The table lists 10 crystals of space group I4_1/amd with their minimum optical phonon frequency and mean nearest-neighbour distance, all calculated with MACE-MPA-0 in MACE.

| crystal | min. optical phonon at Γ (cm⁻¹) | mean nearest-neighbour distance (Å) |
|---|---|---|
| NaNdO2 | 81.40 | 2.4131 |
| NaYO2 | 85.18 | 2.3122 |
| Si | 141.55 | 2.4909 |
| CaZnO2 | −125.71 | 2.1093 |
| NaScO2 | 107.21 | 2.1357 |
| NaLaO2 | 85.05 | 2.4371 |
| NbMoN2 | −212.26 | 2.1456 |
| ZrSiO4 | 143.13 | 1.7299 |
| ZnAg2O4 | 64.36 | 2.0063 |
| NdCuO2 | −115.08 | 2.3292 |

Sorted by mean nearest-neighbour distance, the crystals show no clear pattern in their minimum optical phonon frequencies. The minimum optical phonon frequency is highest for ZrSiO4 (143.13 cm⁻¹) and lowest for NbMoN2 (−212.26 cm⁻¹).

Down the group, the minimum optical phonon frequency drops step by step: NaScO2 107.21 cm⁻¹, NaYO2 85.18 cm⁻¹, NaLaO2 85.05 cm⁻¹. The mean nearest-neighbour distance is almost equal for NaYO2 (2.3122 Å) and NdCuO2 (2.3292 Å), but the minimum optical phonon frequency is 85.18 cm⁻¹ for the first and −115.08 cm⁻¹ for the second. A few words on reading the phonon table: any frequency listed as negative is really imaginary, and an imaginary mode shows that the structure is not stable in this form.